# Crystals that contain strontium: volume per atom, formation energy and maximum zone-centre phonon frequency without LO shift

The table lists the volume per atom, formation energy and maximum zone-centre phonon frequency without LO shift of 9 crystals that contain strontium, calculated with PBE+D3(BJ) in CP2K 2026.2.

```
crystal    structure  volume per atom (Å³)  formation energy (eV/atom)  max. phonon at Γ, no LO shift (cm⁻¹)
Sr4GeBr4       P-43m                40.687                       −1.53                                 155.2
SrSnTe3     P6_3/mmc                33.682                       −0.50                                 175.9
RbSrIBr2      P4/mmm                44.639                       −2.05                                 180.3
SrS        rock salt                27.237                       −2.36                                 186.6
SrSnSe3     P6_3/mmc                28.107                       −0.81                                 201.2
SrCaPI          Pmm2                41.441                       −1.17                                 301.7
SrSeS             Cc                26.942                       −1.46                                 317.8
SrGe2PbO6     P4/mmm                11.680                       −1.79                                 634.2
SrCaGe2O6     P4/mmm                11.140                       −2.23                                 731.9
```

For most crystals in the table, a higher maximum zone-centre phonon frequency without LO shift is accompanied by a smaller volume per atom. One deviation is found for RbSrIBr2 and Sr4GeBr4. The maximum zone-centre phonon frequency without LO shift is 180.3 cm⁻¹ for RbSrIBr2 and 155.2 cm⁻¹ for Sr4GeBr4, while the volume per atom is 44.639 Å³ and 40.687 Å³, so the volume per atom of RbSrIBr2 is larger despite its higher maximum zone-centre phonon frequency without LO shift.